# Calculated maximum zone-centre phonon frequency without LO shift, elastic constant C11 and minimum optical phonon frequency for crystals that contain aluminium

The following table gives maximum zone-centre phonon frequency without LO shift, elastic constant C11 and minimum optical phonon frequency for 9 crystals that contain aluminium, as calculated by UPET 0.3.1 at the PET-OMat-S level.

\begin{tabular}{lrrrr}
\hline
crystal & structure & max. phonon at Γ, no LO shift (cm⁻¹) & C11 (GPa) & min. optical phonon at Γ (cm⁻¹) \\
\hline
TiAl3Co4 & Im-3m & 364 & 217 & 172 \\
AlW4S8 & F-43m & 431 & 138 & 98 \\
AlGa2BAs4 & R3m & 613 & 125 & 52 \\
LiAlAuPb & F-43m & 202 & 28 & 47 \\
Ta3Al3C5 & P6\_3/mmc & 864 & 373 & 38 \\
TiNb3Al2Rh6 & P-3m1 & 332 & 247 & 30 \\
AlInCu2Pt2 & P-6m2 & 271 & 232 & -54 \\
Al2Ga2Ni7 & P-6m2 & 377 & 257 & -64 \\
LaAl7N8 & P4/mmm & 883 & 367 & -529 \\
\hline
\end{tabular}

Of all entries, Ta3Al3C5 has the highest elastic constant C11, at 373 GPa, and LiAlAuPb the lowest, at 28 GPa. In most cases, the higher the minimum optical phonon frequency, the lower the elastic constant C11. TiAl3Co4 and LiAlAuPb do not follow this tendency. The minimum optical phonon frequency of TiAl3Co4 is higher (172 cm⁻¹ vs. 47 cm⁻¹), yet its elastic constant C11 is higher than that of LiAlAuPb (217 GPa vs. 28 GPa). A negative entry in a phonon frequency column stands for an imaginary frequency and marks the corresponding structure as unstable in this form.